## Outward shift of the neighbours, defect formation energy and maximum shift of a host atom of nickel vacancies

For 20 nickel vacancies, I ran PBEsol calculations in VASP and collected the outward shift of the neighbours, defect formation energy and maximum shift of a host atom in the table below.

\begin{tabular}{lrrrrr}
\hline
crystal & crystal structure & defect & mean outward shift of neighbours (Å) & defect formation energy (eV) & max. shift of a host atom (Å) \\
\hline
KNi2Se2 & I4/mmm & Ni vacancy, cell of 24 atoms & 0.0 & 0.4 & 0.04 \\
NiS & P4\_2/mmc & Ni vacancy, cell of 31 atoms & 0.0 & 0.9 & 0.16 \\
ZnNi2Cu & Heusler & Ni vacancy, cell of 31 atoms & -0.1 & 1.0 & 0.11 \\
Ni3Si & P4/mmm & Ni vacancy (site 2 of 2), +2\% biaxial strain in the (001) plane, cell of 31 atoms & 0.0 & 1.1 & 0.05 \\
TiNiSi2 & P4/mmm & Ni vacancy, cell of 31 atoms & 0.0 & 1.1 & 0.28 \\
Al5Ni4Cu & P4/m & Ni vacancy, cell of 29 atoms & -0.1 & 1.2 & 0.08 \\
CaNi2P2 & I4/mmm & Ni vacancy, cell of 24 atoms & 0.0 & 1.2 & 0.06 \\
AlNi & CsCl type & Ni vacancy, cell of 31 atoms & 0.0 & 1.2 & 0.05 \\
MnNiSb & half-Heusler & Ni vacancy, cell of 23 atoms & -0.1 & 1.3 & 0.07 \\
CoNiB & Fmmm & Ni vacancy, −2.4\% biaxial strain in the (100) plane, cell of 23 atoms & 0.0 & 1.4 & 0.15 \\
Na5NiSO2 & P4/mmm & Ni vacancy, cell of 35 atoms & 0.1 & 1.5 & 0.11 \\
ZrZnNi4 & F-43m & Ni vacancy, cell of 23 atoms & -0.1 & 1.7 & 0.07 \\
NiAs2 & C2/c & Ni vacancy, cell of 29 atoms & -0.1 & 1.7 & 0.20 \\
HfNi5 & F-43m & Ni vacancy (16-fold site), cell of 23 atoms & 0.0 & 1.7 & 0.03 \\
TiNiGe & Pnma & Ni vacancy, cell of 23 atoms & 0.0 & 1.8 & 0.16 \\
FeNi3 & Cu3Au type & Ni vacancy, cell of 31 atoms & 0.0 & 1.9 & 0.06 \\
Ti2CoNi3Si6 & Amm2 & Ni vacancy (site 1 of 2), cell of 23 atoms & -0.1 & 2.1 & 0.31 \\
TaNi5 & F-43m & Ni vacancy (16-fold site), cell of 23 atoms & 0.0 & 2.2 & 0.02 \\
MnNiO3 & R-3 & Ni vacancy, cell of 39 atoms & 0.1 & 2.2 & 0.12 \\
ZrNi2 & cubic Laves & Ni vacancy, cell of 23 atoms & 0.0 & 2.6 & 0.04 \\
\hline
\end{tabular}

Of all entries, the Ni vacancy in ZrNi2 has the highest defect formation energy (2.6 eV), while the defect formation energy of the Ni vacancy in KNi2Se2 is lowest (0.4 eV). Sorting by defect formation energy does not put the outward shift of the neighbours in any recognizable order.

The defect energies are for neutral defects, with atoms exchanged against the pure elements.